Listed below are 12 crystals that contain tungsten together with their bulk modulus and Young's modulus. These values were obtained from PET-OMat-S calculations in UPET 0.3.1.

| crystal | bulk modulus (GPa) | Young's modulus (GPa) |
|---|---|---|
| Ta2Nb2WC5 (Imm2) | 315 | 425.08 |
| Hf2WMoN4 (C2/m) | 291 | 411.89 |
| CrW4 (R-3m) | 275 | 329.88 |
| Ru3WSi2 (P4/mmm) | 265 | 323.33 |
| TiW3N2 (Imm2) | 288 | 291.75 |
| NbW3 (Cmmm) | 262 | 280.52 |
| TiAlWC (P6_3mc) | 173 | 277.86 |
| WSn3O8 (Immm) | 184 | 208.83 |
| TaRu2W (Pmmm) | 265 | 205.49 |
| WSiGe (Fdd2) | 186 | 200.53 |
| Ta5W3 (Im-3m) | 220 | 139.22 |
| Cu7W (Fm-3m) | 155 | 112.79 |

As a rule, though not without exceptions, the crystals with the higher Young's modulus are also those with the higher bulk modulus. One exception is TiAlWC, compared with Ta5W3. Although the Young's modulus of TiAlWC is higher (277.86 GPa against 139.22 GPa), its bulk modulus (173 GPa) is lower than that of Ta5W3 (220 GPa).